### Minimum direct gap and density of crystals of space group R-3m

In the table, 10 crystals of space group R-3m are given with their minimum direct gap and density, which were obtained from vdW-DF-cx calculations in VASP 6.6.1.

\begin{tabular}{lrr}
\hline
crystal & minimum direct gap (eV) & density (g/cm³) \\
\hline
InCuO2 & 0.71 & 6.3 \\
LiSbTe2 & 0.74 & 5.8 \\
CuRhO2 & 1.01 & 7.1 \\
Hf5SiN8 & 1.24 & 10.0 \\
CdI2 & 2.08 & 5.7 \\
ZrNCl & 2.12 & 4.5 \\
InAlN2 & 2.28 & 6.7 \\
YCuO2 & 2.76 & 5.0 \\
Mg2SeS & 2.81 & 3.5 \\
CdCl2 & 3.64 & 4.0 \\
\hline
\end{tabular}

Minimum direct gap and density tend to run in opposite directions: where the minimum direct gap is larger, the density is mostly lower. This does not hold for every pair. Hf5SiN8 has a larger minimum direct gap than InCuO2 (1.24 eV against 0.71 eV), but a higher density (10.0 g/cm³ against 6.3 g/cm³).

Of all crystals in the table, Mg2SeS has the lowest density (3.5 g/cm³) and Hf5SiN8 the highest (10.0 g/cm³). The mean density is 7.1 g/cm³ for the 3 crystals that contain nitrogen and 5.3 g/cm³ for all others.